This entry records the mean nearest-neighbour distance, transverse speed of sound and bulk modulus of 9 crystals of three elements. The values came from PBE calculations run in CP2K. The mean atomic mass in the table was not calculated in these runs. It follows from the formula.

| crystal | mean atomic mass (u) | mean nearest-neighbour distance (Å) | transverse speed of sound (km/s) | bulk modulus (GPa) |
|---|---|---|---|---|
| AlBSb2 (R3m) | 70.33 | 2.4173 | 3.0 | 60.66 |
| AlGaCu (half-Heusler) | 53.42 | 2.5133 | 2.7 | 86.05 |
| SrIn2Si2 (I4/mmm) | 74.69 | 2.8000 | 1.6 | 47.22 |
| Pd2SiGe (P4/mmm) | 78.39 | 2.7116 | 1.6 | 133.22 |
| GaAlP2 (P3m1) | 39.66 | 2.3860 | 3.9 | 78.54 |
| Zn2SeS (P3m1) | 60.45 | 2.3951 | 2.5 | 62.58 |
| VAlFe2 (Heusler) | 47.40 | 2.4712 | 4.5 | 219.18 |
| NiPtAs4 (P2_1/c) | 92.24 | 2.4350 | 2.8 | 122.08 |
| ZrHfO4 (Cmmm) | 55.62 | 2.0899 | 3.7 | 207.05 |

In most cases, a crystal with a higher transverse speed of sound showed a lower mean atomic mass. Against this tendency, the mean atomic mass of AlBSb2 (70.33 u) was higher than that of AlGaCu (53.42 u), even though AlBSb2 had the higher transverse speed of sound (3.0 km/s against 2.7 km/s). For NiPtAs4 and SrIn2Si2 the tendency did not hold either. The transverse speed of sound was 2.8 km/s for NiPtAs4 and 1.6 km/s for SrIn2Si2, so the transverse speed of sound of NiPtAs4 was higher. The mean atomic mass was 92.24 u for NiPtAs4 and 74.69 u for SrIn2Si2, so the mean atomic mass of NiPtAs4 was higher. Averaged over the 4 crystals that contain aluminium, the transverse speed of sound was 3.5 km/s, against 2.4 km/s for the rest.